**Crystals of space group R-3: volume per atom, formation energy and net spin moment per atom**

This table contains 7 crystals of space group R-3. Their volume per atom, formation energy and net spin moment per atom were not taken from experiment but calculated with PBE in VASP.

```
crystal,volume per atom (Å³),formation energy (eV/atom),net moment per atom (μB)
Na2LiOs2O6,11.3,-1.270,0.067
LiMnF3,11.6,-2.574,1.000
HfFeO3,11.8,-2.399,0.800
La2VMnO6,12.4,-2.779,0.600
Ni6Pd14Sb7,16.1,-0.278,0.000
Ni6Pd14Bi7,17.4,-0.071,0.000
Ca6NiAu7,23.0,-0.699,0.000
```

The net spin moment per atom and the formation energy largely run in opposite directions: the higher the formation energy, the smaller the net spin moment per atom in most cases. One deviation is found for LiMnF3 and La2VMnO6. The formation energy is −2.574 eV/atom for LiMnF3 and −2.779 eV/atom for La2VMnO6, while the net spin moment per atom is 1.000 μB and 0.600 μB, so the net spin moment per atom of LiMnF3 is larger despite its higher formation energy. The average net spin moment per atom differs between the 3 crystals that contain nickel (0.000 μB) and the rest of the table (0.617 μB). With PBE, volumes usually come out slightly too large, so the densities are slightly too low.